### Computed density, maximum zone-centre phonon frequency without LO shift and shear modulus of crystals that contain titanium

Here are the calculated density, maximum zone-centre phonon frequency without LO shift and shear modulus for 14 crystals that contain titanium, obtained with SevenNet-l3i5 in SevenNet.

```
crystal,density (g/cm³),"max. phonon at Γ, no LO shift (cm⁻¹)",shear modulus (GPa)
Ti2MnCo (P4/mmm),6.6,267.37,53.08
TiSn3Se4S4 (C2/m),4.6,287.40,16.11
LiTi2SbS6 (R3),3.5,320.41,18.18
HfTi2NbSi8 (Amm2),5.4,391.75,70.33
TiTaWSi6 (P2),7.6,393.53,63.64
HfTiSi4 (Amm2),6.1,397.81,75.64
HfTi4Ta5Si6 (Amm2),9.5,409.64,73.76
Ti7NiSi8 (Pm),4.4,446.37,69.95
TiNbN2 (Pmm2),6.6,509.03,146.17
Zr2HfTiN4 (Pmm2),8.3,537.88,126.91
Hf3Ti5N8 (P4/mmm),8.8,582.74,133.02
Ti3AlO6 (R3),4.4,605.24,62.22
Li4TiS3O (Cmc2_1),2.0,690.82,15.85
Hf4TiC5 (R-3m),11.3,698.79,174.64
```

The shear modulus is highest for Hf4TiC5 (174.64 GPa) and lowest for Li4TiS3O (15.85 GPa). As a tendency, a higher shear modulus goes with a higher density. Compare TiNbN2 with HfTi4Ta5Si6: shear modulus 146.17 GPa against 73.76 GPa, density 6.6 g/cm³ against 9.5 g/cm³. The shear modulus of TiNbN2 is higher, and still its density is lower. Whether each of these crystals can actually be made is not something these calculations show. Some are known only on paper.